This exercise uses calculated data for 9 point defects in crystals that contain tantalum. The table gives maximum shift of a host atom, density of states near the Fermi level and defect formation energy, obtained with PBE in VASP.

```
crystal   crystal structure                               defect  max. shift of a host atom (Å)  DOS within 0.4 eV of the Fermi level (states/eV per atom)  defect formation energy (eV)
Hf2TaC3              I4/mmm         Ta vacancy, cell of 29 atoms                          0.155                                                       0.22                          6.45
TaAl                 P4/mmm    Ta interstitial, cell of 33 atoms                          2.162                                                       0.52                          4.52
TaWC                   P3m1         Ta vacancy, cell of 26 atoms                          0.069                                                       0.44                          4.15
TaNbCo6              P4/mmm         Nb vacancy, cell of 31 atoms                          0.113                                                       1.05                          3.81
TaMoN                P4/nmm     N interstitial, cell of 25 atoms                          0.329                                                       0.34                          0.94
TiTaSiC3               Imm2  Ta-on-Ti antisite, cell of 30 atoms                          0.021                                                       0.38                          0.61
TaRuN                P4/nmm         Ru vacancy, cell of 23 atoms                          0.077                                                       0.59                          0.51
Ta2NbN3               P-6m2  Nb-on-Ta antisite, cell of 24 atoms                          0.010                                                       0.09                         -0.06
TaNbC                  P3m1  Ta-on-Nb antisite, cell of 27 atoms                          0.007                                                       0.37                         -0.13
```

For the Ta interstitial in TaAl the maximum shift of a host atom is 2.162 Å, the largest value in the table. For the Ta-on-Nb antisite in TaNbC it is 0.007 Å, the smallest value. Next we compare the maximum shift of a host atom with the defect formation energy. Crystals with a larger maximum shift of a host atom mostly have a higher defect formation energy as well. An example against the trend is the N interstitial in TaMoN compared with the Ta vacancy in TaWC. With 0.329 Å against 0.069 Å, the N interstitial in TaMoN has the larger maximum shift of a host atom. Its defect formation energy, however, is lower: 0.94 eV against 4.15 eV.